**Point defects in crystals that contain titanium compared by density of states near the Fermi level and outward shift of the neighbours**

The table lists the density of states near the Fermi level and outward shift of the neighbours of 8 point defects in crystals that contain titanium, calculated with r2SCAN in the unnamed plane-wave code.

| crystal | crystal structure | defect | DOS within 0.4 eV of the Fermi level (states/eV per atom) | mean outward shift of neighbours (Å) |
|---|---|---|---|---|
| Ti4Si3Ge | P2/m | Ge-on-Si antisite (site 3 of 3), cell of 32 atoms | 0.53 | 0.042 |
| TiIrO4 | Cmmm | O vacancy (next to 2 Ir and 1 Ti), cell of 23 atoms | 0.41 | -0.048 |
| TiGe2 | Fddd | Ti vacancy, cell of 35 atoms | 0.42 | -0.045 |
| TiTaNb2C4 | P2/m | Ti vacancy, cell of 31 atoms | 0.27 | 0.065 |
| ZrTi2N3 | I4/mmm | N vacancy (next to 5 Ti and 1 Zr), cell of 29 atoms | 0.43 | 0.096 |
| TiTaAl2 | P4/mmm | Ta vacancy, cell of 31 atoms | 0.58 | -0.012 |
| TiNbAl6 | Cmmm | Nb-on-Ti antisite, cell of 48 atoms | 0.29 | 0.011 |
| TiMo | Cmmm | Ti-on-Mo antisite, cell of 32 atoms | 1.10 | 0.009 |

In this table, density of states near the Fermi level and outward shift of the neighbours show no clear relation. Of these, the N vacancy in ZrTi2N3 has the largest outward shift of the neighbours (0.096 Å) and the O vacancy in TiIrO4 the smallest outward shift of the neighbours (-0.048 Å).